On the effective hole mass and band gap of crystals of four elements

Here we turn to 10 crystals of four elements. Their effective hole mass and band gap, as listed in the table, come from calculations with vdW-DF3-opt1 performed in Quantum ESPRESSO.

```
crystal      structure  hole mass (mₑ)  band gap (eV)
Ga4SiGeSe2         I-4            0.11          0.576
Al2GaAg3Se6         C2            0.15          0.301
MgAg2GeSe4         I-4            0.19          0.421
Be2SiSnP4          I-4            0.26          0.800
AlB2SbP2          P3m1            0.29          0.371
Li2AgPSe4        I-42m            0.95          1.195
Ba3HfSn2O9       P-3m1            1.10          2.427
Ba3ZrSn2O9       P-3m1            1.12          2.598
AlGaIn2O6        P-6m2            1.81          1.757
SrPtTeO6          P312            2.43          2.029
```

The effective hole mass ranges from 0.11 mₑ for Ga4SiGeSe2 to 2.43 mₑ for SrPtTeO6. A larger effective hole mass generally goes along with a larger band gap in this table. Counter to this trend, the effective hole mass of AlB2SbP2 (0.29 mₑ) is larger than that of Ga4SiGeSe2 (0.11 mₑ), and yet the band gap of AlB2SbP2 (0.371 eV) is smaller than that of Ga4SiGeSe2 (0.576 eV). A mean effective hole mass of 1.62 mₑ holds for the 4 crystals that contain oxygen, and one of 0.33 mₑ for all other entries.